**Computed maximum atomic spin moment, work function and density of states near the Fermi level of selected films that contain silicon**

We report calculated maximum atomic spin moment, work function and density of states near the Fermi level for 6 films that contain silicon. Calculations used PBEsol in Quantum ESPRESSO.

```
crystal          crystal structure                     film  max. spin moment of an atom (μB)  work function (eV)  DOS within 0.2 eV of the Fermi level (states/eV per atom)
AlFe4Si2(001)                    –  10 Å, Si at the surface                             2.080                4.48                                                       0.58
CrPdSiSb(10-10)                  –   7 Å, Si at the surface                             2.928                4.50                                                       0.61
Ti4Co5Si6(110)                   –   9 Å, Ti at the surface                             0.044                4.53                                                       0.63
FeMoSi2(001)                  P2_1                    4.7 Å                             1.879                4.02                                                       0.89
VPtSi(10-10)              P6_3/mmc                    7.3 Å                             0.006                5.04                                                       0.91
VMnSi4(100)                   C2/m                    3.8 Å                             0.834                4.46                                                       0.96
```

Crystals with a higher density of states near the Fermi level tend to have a smaller maximum atomic spin moment. For CrPdSiSb(10-10) and AlFe4Si2(001) the trend does not hold: CrPdSiSb(10-10) has the higher density of states near the Fermi level (0.61 states/eV per atom, 0.58 states/eV per atom for AlFe4Si2(001)), and its maximum atomic spin moment of 2.928 μB is larger than the 2.080 μB of AlFe4Si2(001).